Crystals that contain tantalum: formation energy and density

For 13 crystals that contain tantalum, the formation energy and density were calculated with PBE. The calculations were done in GPAW 26.7.0. The table shows the results. The mean atomic mass column was not calculated. It comes from the formula of each crystal.

```
crystal       structure  mean atomic mass (u)  formation energy (eV/atom)  density (g/cm³)
TaSi3Ge2C2           Cm                    54                       0.111            6.140
TiTa2NbSi8         C222                    61                      −0.500            6.884
Cs2TaVS6          Fm-3m                    69                      −0.813            4.982
TiTaSi2            Pmm2                    71                      −0.384            7.705
TaCo6Ge6         P6/mmm                    75                      −0.203            9.497
TaBiO4            P-4m2                    76                      −1.934            9.871
Ta2NbCo8Mo         P3m1                    85                      −0.151           11.211
TaWMoP3            P3m1                    92                      −0.670           10.186
TaV2        cubic Laves                    94                      −0.108           10.308
TaNb2WC2           P3m1                    96                      −0.483           11.643
TaAlRu2         Heusler                   103                      −0.712           11.512
Ta2Te5           I4/mmm                   143                       0.184            4.729
Ta3Te4             C2/m                   150                      −0.213           10.451
```

The table spans values of the formation energy from −1.934 eV/atom to 0.184 eV/atom. The top value is found for Ta2Te5. The bottom value is found for TaBiO4. The formation energy does not show a clear connection to the density here.